# Computed minimum direct gaps for a set of crystals of space group I4mm

We compute the minimum direct gaps of 10 crystals of space group I4mm with GLLB-SC, using GPAW, and collect the results in the table below. The crystal structures come from a prior relaxation with PBEsol. Unlike the other columns, the mean atomic mass is not a calculated result. It follows from the formula alone.

```
crystal    minimum direct gap (eV)  mean atomic mass (u)
Pb3TeSeS                       0.8                143.37
BaBiBrO2                       4.4                 91.64
ZrTiPb2O6                      4.3                 64.95
HfWO5                          3.5                 63.19
WSnO5                          4.5                 54.65
BaTi2PbO6                      3.9                 53.63
W3MoO12                        1.8                 52.47
TaNbO5                         3.4                 50.55
TaVO5                          1.3                 44.56
BaSrTi2O6                      3.9                 41.67
```

In this set, the mean atomic mass does not follow the minimum direct gap in any evident way.